Calculations with PBE in Quantum ESPRESSO supply the maximum atomic spin moment and formation energy of 10 crystals of space group Cmmm that contain oxygen, which the following table sets side by side.

| crystal | max. spin moment of an atom (μB) | formation energy (eV/atom) |
|---|---|---|
| IrSnO4 | 0.29 | -1.107 |
| TiTaO4 | 0.41 | -2.849 |
| Nb2IrRuO8 | 0.49 | -1.753 |
| TiV3O8 | 0.81 | -2.505 |
| TaV3O8 | 1.09 | -2.490 |
| SrCo2O3 | 1.45 | -1.396 |
| MnCrO4 | 2.23 | -1.782 |
| NbCrO4 | 2.34 | -2.346 |
| MnMoO4 | 3.18 | -1.813 |
| MnWO4 | 3.53 | -1.887 |

The maximum atomic spin moments scatter without a clear trend when we order the crystals by formation energy. MnWO4 has the largest maximum atomic spin moment in the table, 3.53 μB, while IrSnO4 has the smallest, 0.29 μB. The maximum atomic spin moment climbs steadily down the group, as the series MnCrO4 2.23 μB, MnMoO4 3.18 μB, MnWO4 3.53 μB shows. Compare Nb2IrRuO8 and MnCrO4: almost equal in formation energy (-1.753 eV/atom and -1.782 eV/atom), they part ways in maximum atomic spin moment (0.49 μB and 2.23 μB).